**A table of density of states near the Fermi level and formation energy for crystals of space group P-6 that contain germanium**

Collected here are 9 crystals of space group P-6 that contain germanium together with their density of states near the Fermi level and formation energy, as calculated in GPAW 26.7.0 with PBEsol. Unlike the other columns, the mean atomic mass is not calculated but taken from the chemical formula.

```
crystal      mean atomic mass (u)  DOS within 0.2 eV of the Fermi level (states/eV per atom)  formation energy (eV/atom)
Pd6SiGe2                    90.21                                                       0.21                     −0.6299
Pd6Si2Ge                    85.26                                                       0.23                     −0.7029
Hf3Co3SiGe2                 98.40                                                       0.66                     −0.7494
Ti3Ir3Si2Ge                 94.34                                                       0.71                     −0.9260
Zr3Co3SiGe2                 69.31                                                       0.71                     −0.7808
Ti3Co3SiGe2                 54.86                                                       0.77                     −0.7273
Ni3Mo3SiGe2                 70.81                                                       0.85                     −0.3398
Pd3Ru3Si2Ge                 83.47                                                       0.95                     −0.3557
Ti3V3Si2Ge                  47.25                                                       1.06                     −0.6212
```

On the whole, the mean atomic mass is lower where the density of states near the Fermi level is higher, although the rule is not strict. Hf3Co3SiGe2 and Pd6SiGe2 provide a counterexample. The density of states near the Fermi level of Hf3Co3SiGe2 is higher (0.66 states/eV per atom against 0.21 states/eV per atom), but the mean atomic mass of Hf3Co3SiGe2 is higher (98.40 u against 90.21 u). The same departure appears when Ti3Ir3Si2Ge is set against Pd6Si2Ge, since Ti3Ir3Si2Ge has the higher density of states near the Fermi level of the two (0.71 states/eV per atom versus 0.23 states/eV per atom) while its mean atomic mass is higher, at 94.34 u as opposed to 85.26 u.